The table below lists the volume per atom and band gap of 9 crystals that contain oxygen. All values were calculated with optB88-vdW in SIESTA.

```
crystal    structure  volume per atom (Å³)  band gap (eV)
Zr3HfO8         Pmmm                11.166            3.3
CaZnCu4O6       Pmm2                11.239            0.0
BaSrP4O12       P2/m                11.709            5.1
Hf2TiNbO8       Cmm2                12.044            0.0
MgO         wurtzite                12.277            3.3
Sc4ZnCdO8      F-43m                12.706            3.0
K3NaS2O8       P-3m1                14.396            5.4
Ba2TiPbO6       P4mm                15.033            0.5
Sb2O3           Pccn                16.719            1.9
```

The volume per atom ranges from 11.166 Å³ for Zr3HfO8 to 16.719 Å³ for Sb2O3. In this table, the band gap and the volume per atom show no clear relation to each other.